### Results for aluminium vacancies in crystals that contain phosphorus: outward shift of the neighbours, maximum shift of a host atom and defect formation energy

The outward shift of the neighbours, maximum shift of a host atom and defect formation energy of 6 aluminium vacancies in crystals that contain phosphorus were computed with GPAW, using PBEsol, and are shown in the following table.

```
crystal  crystal structure                                                                                defect  mean outward shift of neighbours (Å)  max. shift of a host atom (Å)  defect formation energy (eV)
AlBP2                  R3m                                                          Al vacancy, cell of 27 atoms                                -0.324                           0.45                         2.173
Al4As3P               Pmm2  Al vacancy (next to 4 As), −2.4% biaxial strain in the (001) plane, cell of 31 atoms                                -0.312                           0.38                         3.685
AlInP2               P-4m2                                                          Al vacancy, cell of 31 atoms                                -0.181                           0.21                         5.030
AlP                   Imm2                   Al vacancy, −1% biaxial strain in the (110) plane, cell of 31 atoms                                -0.147                           0.16                         5.111
Al4AsP3                 Pm                                            Al vacancy (site 8 of 8), cell of 31 atoms                                -0.141                           0.37                         4.839
Al2AsP                 R3m                                   Al vacancy (next to 1 As and 3 P), cell of 27 atoms                                -0.117                           0.30                         4.930
```

No crystal in the table exceeds the defect formation energy of the Al vacancy in AlP, which is 5.111 eV, and none falls below that of the Al vacancy in AlBP2, which is 2.173 eV. Read the ranking by defect formation energy backwards and one has the ranking by maximum shift of a host atom, for every crystal in the table. Defect energies are given for neutral defects, where atoms are taken from or given to the pure elements.